**Calculated values of density and mean nearest-neighbour distance for crystals of space group P6_3/mmc**

For 14 crystals of space group P6_3/mmc, the density and mean nearest-neighbour distance were calculated with CHGNet 0.3.0+D3(BJ) using the chgnet package. The results are tabulated below. The mean atomic mass column followed directly from each formula and was not calculated.

| crystal | density (g/cm³) | mean nearest-neighbour distance (Å) | mean atomic mass (u) |
|---|---|---|---|
| TiO2 | 1.8 | 1.82 | 26.62 |
| K3P | 1.8 | 3.26 | 37.07 |
| SiO2 | 1.9 | 1.61 | 20.03 |
| GeO2 | 2.8 | 1.72 | 34.88 |
| SnO2 | 2.8 | 1.93 | 50.24 |
| InS | 4.7 | 2.54 | 73.44 |
| MoS2 | 5.1 | 2.40 | 53.36 |
| GaSe | 5.2 | 2.44 | 74.35 |
| BaCuSb | 6.4 | 2.92 | 107.55 |
| MgMoN2 | 6.4 | 2.13 | 37.07 |
| MoSe2 | 7.1 | 2.53 | 84.63 |
| WS2 | 7.7 | 2.41 | 82.65 |
| YAuO2 | 8.0 | 2.09 | 79.47 |
| WSe2 | 9.4 | 2.54 | 113.93 |

Crystals with a higher density mostly had a higher mean atomic mass as well. MgMoN2 and InS went against this tendency. MgMoN2 had the higher density (6.4 g/cm³ against 4.7 g/cm³), yet its mean atomic mass (37.07 u) was lower than that of InS (73.44 u). The volume per atom was 26.07 Å³ for InS and 9.59 Å³ for MgMoN2. Because density equals the mean atomic mass divided by the volume per atom, this difference made InS the less dense crystal despite its heavier atoms. For the 3 entries that contain selenium, the mean density came to 7.2 g/cm³. For the others it came to 4.5 g/cm³.